The mean nearest-neighbour distance and density listed here for 11 crystals that contain oxygen are calculated values. We obtained them with SevenNet-0 in SevenNet. Keep in mind that the mean atomic mass is fixed by the formula alone and is not a calculated result.

```
crystal              mean nearest-neighbour distance (Å)  density (g/cm³)  mean atomic mass (u)
LiH2ClO (Cmcm)                                    1.4429            1.745                 12.08
Be4SO3 (Imma)                                     1.6953            2.734                 14.51
ZnAl2O4 (Cmcm)                                    1.9289            4.835                 26.19
Y2TiNiO6 (P2_1/c)                                 2.0387            5.499                 38.04
Y5Mo2O12 (C2/m)                                   2.1353            5.304                 43.60
Rb2CdSeSO6 (R-3m)                                 1.9615            4.279                 44.58
TaVRu2O8 (Cmm2)                                   1.9723            6.978                 46.84
Ba3In2O5F2 (I4/mmm)                               2.3981            6.000                 63.30
SrZrHfPbO6 (I-4)                                  2.2036            7.688                 66.05
TiSnPb2O6 (I4mm)                                  2.0967            8.359                 67.70
PbTeO3 (P2_1/m)                                   2.0325            7.028                 76.56
```

As a rule, the density is higher where the mean atomic mass is higher. This is a tendency, not a strict law. Rb2CdSeSO6 and Y2TiNiO6 are an example where the tendency fails: the mean atomic mass of Rb2CdSeSO6 is higher (44.58 u against 38.04 u), and still its density, 4.279 g/cm³, is lower than the 5.499 g/cm³ found for Y2TiNiO6.

Although its atoms are heavier, Rb2CdSeSO6 is the less dense of the two. This is because the volume per atom of Rb2CdSeSO6 is 17.300 Å³, compared with 11.485 Å³ for Y2TiNiO6. The density ranges from 1.745 g/cm³ for LiH2ClO to 8.359 g/cm³ for TiSnPb2O6. On average, the density is 7.692 g/cm³ for the 3 crystals that contain lead, and 4.672 g/cm³ for the rest.